Below are 6 films that contain vanadium. For each, the mean nearest-neighbour distance and surface energy were calculated with PBE, using Quantum ESPRESSO.

```
crystal       crystal structure   film  mean nearest-neighbour distance (Å)  surface energy (J/m²)
VNiSi(110)         half-Heusler  5.8 Å                                2.317                   1.96
Nb5VN3(010)                  Cm  9.1 Å                                2.064                   2.67
TiVC2(11-20)               R-3m  6.0 Å                                1.980                   3.22
TaVO5(010)               P2_1/m  9.4 Å                                1.790                   0.62
CaV2O6(110)                C2/m  3.5 Å                                1.762                   0.33
NbVO5(010)                   Cm  7.5 Å                                1.735                   0.37
```

The surface energy and the mean nearest-neighbour distance tend to rise together. Where the surface energy is higher, the mean nearest-neighbour distance is mostly larger too. TiVC2(11-20) is an exception. Its surface energy is higher than that of VNiSi(110) (3.22 J/m² against 1.96 J/m²). Yet its mean nearest-neighbour distance, 1.980 Å, is smaller than that of VNiSi(110), 2.317 Å. At the top of the range lies VNiSi(110), with a mean nearest-neighbour distance of 2.317 Å. At the bottom lies NbVO5(010), with 1.735 Å.